Listed here are 13 crystals that contain tin together with their elastic constant C33, longitudinal speed of sound and elastic constant C44, each value having been calculated at the PBEsol level in VASP.

| crystal | C33 (GPa) | longitudinal speed of sound (km/s) | C44 (GPa) |
|---|---|---|---|
| KLaSn2O6 (P4/mmm) | 301.07 | 6.6 | 77 |
| Cu3Pd3Sn2 (P-6m2) | 254.36 | 4.5 | 51 |
| CdSnO2 (P4/mmm) | 196.14 | 4.8 | 33 |
| NaSn2BiO6 (R3) | 176.12 | 5.4 | 66 |
| SiSn (wurtzite) | 136.29 | 5.0 | 31 |
| Be2SiSnAs4 (I-4) | 120.27 | 5.4 | 59 |
| Si2Ge3Sn (I-4m2) | 115.47 | 5.3 | 55 |
| ZnSnAs2 (I-42d) | 90.79 | 4.3 | 42 |
| Be2SiSnSb4 (I-4) | 89.56 | 4.4 | 42 |
| Sn2TeS (R-3m) | 72.29 | 3.9 | 50 |
| MgSnPbTe3 (P3m1) | 68.66 | 3.4 | 34 |
| SiSn2Pb (P-4m2) | 65.56 | 3.4 | 26 |
| Sn2SbBr (P-6m2) | 63.99 | 3.2 | 21 |

Of all the entries, KLaSn2O6 shows the highest longitudinal speed of sound (6.6 km/s) and Sn2SbBr the lowest (3.2 km/s). A higher elastic constant C33 is usually accompanied by a higher longitudinal speed of sound in this table. An exception is Cu3Pd3Sn2 compared with Be2SiSnAs4. Its elastic constant C33 is higher: 254.36 GPa versus 120.27 GPa. Its longitudinal speed of sound is lower: 4.5 km/s versus 5.4 km/s.